**Single layers and their ionisation energy, band gap and electron affinity**

The table holds calculated ionisation energy, band gap and electron affinity. It covers 9 single layers. The calculations used r2SCAN in the unnamed code. The crystal structures were relaxed beforehand with a different method, r2SCAN+D3(BJ).

```
crystal     ionisation energy (eV)  band gap (eV)  electron affinity (eV)
ZrHfTeS3                     5.235           0.17                     5.1
HfTiSe4                      5.572           0.19                     5.4
Nb3ReSe8                     5.538           0.20                     5.3
Sn3TeSe8                     5.747           0.58                     5.2
ZrHf2Te2S4                   5.854           0.83                     5.0
Zr3Hf2S10                    6.755           1.54                     5.2
ScSiSe3                      6.492           1.63                     4.9
InTe                         5.663           1.95                     3.7
WS2                          5.929           1.97                     4.0
```

- The ionisation energy and the band gap tend to rise together. A higher ionisation energy usually comes with a larger band gap.
- An exception: ZrHf2Te2S4 has a higher ionisation energy than InTe (5.854 eV against 5.663 eV). Its band gap is smaller all the same (0.83 eV against 1.95 eV).
- Zr3Hf2S10 and WS2 form a further exception. With 6.755 eV, Zr3Hf2S10 has a higher ionisation energy than WS2 with 5.929 eV. But the band gap of Zr3Hf2S10 is smaller: 1.54 eV for Zr3Hf2S10, 1.97 eV for WS2.
- The ionisation energy ranges from 5.235 eV for ZrHfTeS3 to 6.755 eV for Zr3Hf2S10.